Each row of the table below is one of 7 crystals of three elements. The columns give the mean nearest-neighbour distance and formation energy, which we calculated with PET-OMat-S in UPET.

| crystal | structure | mean nearest-neighbour distance (Å) | formation energy (eV/atom) |
|---|---|---|---|
| ZrNiSi2 | P4mm | 2.44 | -0.5276 |
| YFeTe3 | cubic perovskite | 2.79 | -0.1439 |
| Fe7Co5Ni2 | Cmmm | 2.44 | -0.0151 |
| ZnSnN2 | R3m | 2.06 | 0.0791 |
| SiGeSn2 | I2_12_12_1 | 2.57 | 0.0949 |
| Mg3RuC4 | Immm | 1.82 | 0.1588 |
| GeSn2Pb7 | Imm2 | 2.94 | 0.2398 |

- The highest formation energy in the table belonged to GeSn2Pb7, with 0.2398 eV/atom, and the lowest to ZrNiSi2, with -0.5276 eV/atom.
- Sorting the crystals by mean nearest-neighbour distance did not put the formation energy in any clear order.
- We split the table into two groups. The 3 crystals that contain tin had a mean formation energy of 0.1379 eV/atom, and the rest had a mean of -0.1319 eV/atom.